Here we have 11 crystals that contain oxygen. Their mean nearest-neighbour distance and minimum optical phonon frequency were computed with MACE-MPA-0, using MACE.

```
crystal,mean nearest-neighbour distance (Å),min. optical phonon at Γ (cm⁻¹)
SrLaAgTeO6 (F-43m),2.172,-243
Ba2CaHf3O9 (Amm2),2.202,-122
NaLiTi4O8 (F-43m),2.028,113
NaO (P4_2/mmc),2.177,-557
Sn3Se2O4 (C2),2.094,-45
MgZnSi2O6 (Cm),1.774,-44
Mg6SO5 (P2/m),2.134,105
KTi2TaO6 (P4mm),2.003,-50
Cu2AuSbO4 (P2/m),2.058,-96
HfRuPb2O6 (Fm-3m),2.188,-111
HfNbSi2O8 (I-4m2),1.723,144
```

If you compare crystals two at a time, the one with the larger mean nearest-neighbour distance mostly has the lower minimum optical phonon frequency. Look at Mg6SO5 and KTi2TaO6 to see that the rule is not strict: Mg6SO5 has a larger mean nearest-neighbour distance (2.134 Å against 2.003 Å), but a higher minimum optical phonon frequency (105 cm⁻¹ against −50 cm⁻¹). A further counterexample: Ba2CaHf3O9 has a larger mean nearest-neighbour distance than NaO, 2.202 Å compared with 2.177 Å, and still its minimum optical phonon frequency (−122 cm⁻¹) is higher than that of NaO (−557 cm⁻¹). Although NaO and HfRuPb2O6 share nearly the same mean nearest-neighbour distance, 2.177 Å and 2.188 Å, their minimum optical phonon frequencies of −557 cm⁻¹ and −111 cm⁻¹ are clearly different. Whenever you see a negative value among the phonon frequencies here, read it as an imaginary frequency. That is the sign that the structure is unstable in this form.